# Calculated effective hole mass, mean nearest-neighbour distance, density and minimum direct gap for crystals that contain boron

The table below lists the effective hole mass, mean nearest-neighbour distance, density and minimum direct gap of 11 crystals that contain boron, all calculated with PBE in VASP 6.6.1.

```
crystal       structure  hole mass (mₑ)  mean nearest-neighbour distance (Å)  density (g/cm³)  minimum direct gap (eV)
Al5B2As5P2          R3m            0.23                                2.285            3.502                    0.379
GaB2P3            I-4m2            0.26                                2.066            3.539                    0.525
Al3B2As3P2          R3m            0.29                                2.199            3.463                    0.625
AlIn2BN4             Pm            0.40                                1.800            5.557                    0.772
B3SbP2               Cc            0.30                                2.007            4.385                    1.300
Sc4Ga3BN8            Pm            1.27                                1.910            4.294                    2.302
Al5Ga2BN8          P3m1            0.73                                1.847            3.977                    2.917
TaBO4          I4_1/amd            1.89                                1.578            7.795                    3.490
ScB3N4            P-43m            1.68                                1.700            3.505                    3.530
Al3BN4           Cmc2_1            0.69                                1.739            3.284                    3.894
BN          zinc blende            0.52                                1.570            3.459                    8.778
```

As a rule of thumb, the effective hole mass runs against the mean nearest-neighbour distance here. A crystal whose mean nearest-neighbour distance is larger mostly has an effective hole mass that is smaller. The tendency does not hold everywhere. Compared with BN, Sc4Ga3BN8 has a larger mean nearest-neighbour distance (1.910 Å against 1.570 Å) but a larger effective hole mass (1.27 mₑ against 0.52 mₑ). On average, the effective hole mass is 0.27 mₑ for the 4 crystals that contain phosphorus and 1.03 mₑ for the remaining ones. The volumes from PBE are usually somewhat larger than measured values, so the densities it gives are somewhat too low.